Listed below are 14 crystals of space group I4/mmm with their mean nearest-neighbour distance, elastic constant C12 and density, all calculated with LDA in VASP.

| crystal | mean nearest-neighbour distance (Å) | C12 (GPa) | density (g/cm³) |
|---|---|---|---|
| C | 1.509 | 193.6 | 3.41 |
| Al3W2 | 2.622 | 174.8 | 9.96 |
| NbMo2 | 2.718 | 164.9 | 9.97 |
| WSi2 | 2.585 | 134.7 | 10.03 |
| Bi2SeO2 | 2.487 | 84.6 | 9.86 |
| KAg2BN2 | 1.933 | 83.8 | 5.81 |
| Sc2SeO2 | 2.251 | 69.3 | 4.75 |
| Fe2Ni | 2.399 | 62.2 | 9.08 |
| Si | 2.330 | 61.9 | 2.23 |
| KLi2BN2 | 1.826 | 51.7 | 2.31 |
| Mg5SeS4 | 2.553 | 45.3 | 3.13 |
| Ge | 2.425 | 45.1 | 5.12 |
| KNa2BN2 | 1.949 | 23.4 | 2.39 |
| Li2P2C | 1.997 | 15.0 | 1.28 |

- In general, a higher elastic constant C12 goes with a higher density in this table.
- Consider C and Bi2SeO2. Although the elastic constant C12 of C is higher (193.6 GPa against 84.6 GPa), its density is lower: 3.41 g/cm³ against 9.86 g/cm³.
- Close in elastic constant C12, at 62.2 GPa and 61.9 GPa, the crystals Fe2Ni and Si still differ markedly in density, with 9.08 g/cm³ and 2.23 g/cm³.
- Among all entries, C shows the highest elastic constant C12 (193.6 GPa) and Li2P2C the lowest (15.0 GPa).